## Calculated density of states near the Fermi level and work function: films with (110) faces

Here 14 films with (110) faces are listed with density of states near the Fermi level and work function. These values were calculated in GPAW with PBE. Before these calculations, all structures were relaxed with PBEsol.

| crystal | crystal structure | film | DOS within 0.2 eV of the Fermi level (states/eV per atom) | work function (eV) |
|---|---|---|---|---|
| PtS2(110) | Pa-3 | 10.3 Å | 0.58 | 5.506 |
| Pt(110) | fcc | 4.2 Å | 2.51 | 5.326 |
| NiPt(110) | – | 8 Å, Pt at the surface | 1.60 | 5.263 |
| Al2CoCu(110) | – | 10 Å, Al at the surface | 0.48 | 4.713 |
| HfCo2Sn(110) | – | 9 Å, Sn at the surface | 0.72 | 4.477 |
| LiAl2Rh(110) | Heusler | 6.4 Å | 0.47 | 4.176 |
| HfTiSi4(110) | F222 | 8.5 Å | 0.59 | 4.105 |
| Li4Cd2AgHg(110) | – | 9 Å, Hg at the surface | 0.42 | 3.834 |
| ScNbGa2(110) | – | 8 Å, Nb at the surface | 0.75 | 3.728 |
| PbBi(110) | P4/mmm | 12.2 Å | 0.59 | 3.720 |
| ScHfCu2(110) | P4/mmm | 9.0 Å | 1.08 | 3.720 |
| TiN(110) | rock salt | 4.5 Å | 0.54 | 3.262 |
| Co(110) | fcc | 3.7 Å | 1.50 | 3.187 |
| ZrN(110) | rock salt | 9.7 Å | 0.35 | 2.810 |

- Sorting the table by the work function does not bring the densities of states near the Fermi level into any clear order.
- Split the table by whether the crystals contain platinum. The 3 that do have a mean work function of 5.365 eV. The others have a mean of 3.794 eV.
- The work function is largest for PtS2(110) (5.506 eV). It is smallest for ZrN(110) (2.810 eV).
- Compare Pt(110) and NiPt(110). Their work function is almost equal: 5.326 eV and 5.263 eV. Their density of states near the Fermi level is not: 2.51 states/eV per atom and 1.60 states/eV per atom.